Crystals that contain oxygen: band gap and mean nearest-neighbour distance

Here are band gap and mean nearest-neighbour distance for 12 crystals that contain oxygen. The calculations used optB88-vdW and were carried out in SIESTA.

| crystal | structure | band gap (eV) | mean nearest-neighbour distance (Å) |
|---|---|---|---|
| CaCu2O3 | Pmmn | 0.0 | 1.954 |
| Ba2ZrTiO6 | Fm-3m | 2.3 | 2.192 |
| ZrHf2TiO8 | P-1 | 2.4 | 2.028 |
| SrWO4 | I4_1/a | 4.2 | 1.940 |
| La2O3 | P-3m1 | 3.8 | 2.449 |
| NbAlO4 | P-4m2 | 2.1 | 1.921 |
| TaSbN2O | Fmmm | 0.3 | 2.092 |
| ZnGeO3 | R-3 | 2.0 | 1.929 |
| MgGeO3 | C2/m | 2.1 | 1.901 |
| CuO | I4/mmm | 0.0 | 2.110 |
| Cd3SnO | Pm-3m | 0.0 | 2.550 |
| Bi2SO2 | R-3m | 1.2 | 2.474 |

Knowing the band gap of a crystal here says little about its mean nearest-neighbour distance. The mean nearest-neighbour distance ranges from 1.901 Å for MgGeO3 to 2.550 Å for Cd3SnO.